Values of volumes per atom in crystals with the half-Heusler structure that contain germanium

This entry gives the calculated volumes per atom for 8 crystals with the half-Heusler structure that contain germanium, obtained with HSE06 in VASP. The mean atomic mass does not come from the calculations. It follows from the formula.

```
crystal  mean atomic mass (u)  volume per atom (Å³)
TaIrGe                    149                  17.7
TiPtGe                    105                  17.4
TiPdGe                     76                  17.1
NbCoGe                     75                  14.9
MgCdGe                     70                  22.2
TiNiGe                     60                  14.7
CoSiGe                     53                  13.3
NiSiGe                     53                  14.1
```

Of all entries, MgCdGe has the largest volume per atom (22.2 Å³) and CoSiGe the smallest volume per atom (13.3 Å³). The volume per atom and the mean atomic mass mostly rise together: a larger volume per atom usually comes with a higher mean atomic mass. Compared with TiPtGe, MgCdGe has a larger volume per atom (22.2 Å³ against 17.4 Å³) and still a mean atomic mass that is lower (70 u against 105 u). TaIrGe and TiPtGe have nearly the same volume per atom (17.7 Å³ and 17.4 Å³) but clearly different mean atomic masses (149 u and 105 u). In the series TiNiGe 14.7 Å³, TiPdGe 17.1 Å³, TiPtGe 17.4 Å³, one element moves down its group of the periodic table, and the volume per atom rises at each step.